Crystals that contain hydrogen and their transverse speed of sound and formation energy

So far, 14 crystals that contain hydrogen have been calculated with PET-MAD-S 1.6 in UPET, and their transverse speed of sound and formation energy are listed in the table. Some of these crystals exist only on paper, and calculations like these do not tell whether all of them can be made.

```
crystal               structure  transverse speed of sound (km/s)  formation energy (eV/atom)
Cs2PtH3F3                  Fmm2                              1.22                      -1.465
Cs2LiGaHF5                   Cm                              1.67                      -2.641
Na4HF3                    Pm-3m                              3.54                      -2.299
BaScGeH                   P-6m2                              2.60                      -0.705
GaH2F                    P4/mmm                              3.83                      -0.756
SrAl3Ge3Pb2H3                R3                              2.13                      -0.088
Rb3NaH4                      C2                              1.97                      -0.203
Hf2Te2HF3                  Fmmm                              2.45                      -2.014
Na4H3F                    Pm-3m                              3.69                      -0.945
TiV2H4                   I4_1/a                              3.10                      -0.266
LiSrH3         cubic perovskite                              4.01                      -0.588
Ba4H3Cl4F                 I-42m                              2.14                      -2.320
SrCaH4                   Pmc2_1                              3.43                      -0.629
ZrHfH4                     R-3m                              1.73                      -0.558
```

At -0.088 eV/atom, the formation energy of SrAl3Ge3Pb2H3 is the highest in the set, while Cs2LiGaHF5 comes lowest with -2.641 eV/atom. No clear connection between formation energy and transverse speed of sound appears in these results. The 7 crystals that contain fluorine have a mean formation energy of -1.777 eV/atom, and the others one of -0.434 eV/atom.